## Crystals of two elements: minimum direct gap, density and mean nearest-neighbour distance

Here we look at 10 crystals of two elements. The table shows their minimum direct gap, density and mean nearest-neighbour distance. We calculated these values with LDA, using SIESTA.

```
crystal             minimum direct gap (eV)  density (g/cm³)  mean nearest-neighbour distance (Å)
SiSn (P-6m2)                            0.2             4.59                                2.527
ZnSb (Pbca)                             0.5             6.80                                2.596
ZnSe2 (Pa-3)                            0.8             6.06                                2.497
CuCl (wurtzite)                         1.1             4.54                                2.264
AlAs (zinc blende)                      2.1             3.74                                2.450
MoO3 (P2_1/m)                           2.2             5.05                                1.770
MgTe (P6_3mc)                           2.5             3.84                                2.773
Li3Sb (Fm-3m)                           2.6             3.60                                2.775
Li2S (P6_3/mmc)                         3.4             1.69                                2.286
SrF2 (Pnma)                             7.4             5.04                                2.421
```

Let us start with the mean nearest-neighbour distance. Li3Sb has the largest mean nearest-neighbour distance in the table, at 2.775 Å. MoO3 has the smallest, at 1.770 Å. We looked for a connection between the minimum direct gap and the mean nearest-neighbour distance. In this table, none is clearly visible.